Below are the minimum direct gaps for 12 crystals of two elements, calculated with rSCAN as implemented in VASP 6.6.1. Before these calculations, all structures had been relaxed with r2SCAN. The mean atomic mass in the table is not a calculated result but follows directly from the formula.

| crystal | minimum direct gap (eV) | mean atomic mass (u) |
|---|---|---|
| CdAs2 (I4_122) | 1.141 | 87.42 |
| GeO2 (rutile) | 2.366 | 34.88 |
| WO3 (P2_1/c) | 1.962 | 57.96 |
| InCl (Cmcm) | 1.520 | 75.13 |
| NaH (rock salt) | 5.195 | 12.00 |
| GeO2 (P4_12_12) | 4.116 | 34.88 |
| Mg2Ge (antifluorite) | 1.608 | 40.41 |
| MgO (rock salt) | 5.696 | 20.15 |
| HfO2 (Pca2_1) | 5.154 | 70.16 |
| InSe (I4/mcm) | 0.196 | 96.90 |
| RhP2 (P2_1/c) | 0.830 | 54.95 |
| CaCl2 (Pnnm) | 6.023 | 36.99 |

There is a general tendency for the minimum direct gap to be smaller where the mean atomic mass is higher, with some exceptions. The trend breaks for HfO2 relative to Mg2Ge, where a higher mean atomic mass (70.16 u rather than 40.41 u) comes with a minimum direct gap that is larger, namely 5.154 eV rather than 1.608 eV.

InCl versus RhP2 breaks the pattern too. Although InCl is the one with the higher mean atomic mass (75.13 u, where RhP2 has 54.95 u), its minimum direct gap is larger, with 1.520 eV for InCl compared with 0.830 eV for RhP2. The minimum direct gap spans from 0.196 eV for InSe up to 6.023 eV for CaCl2.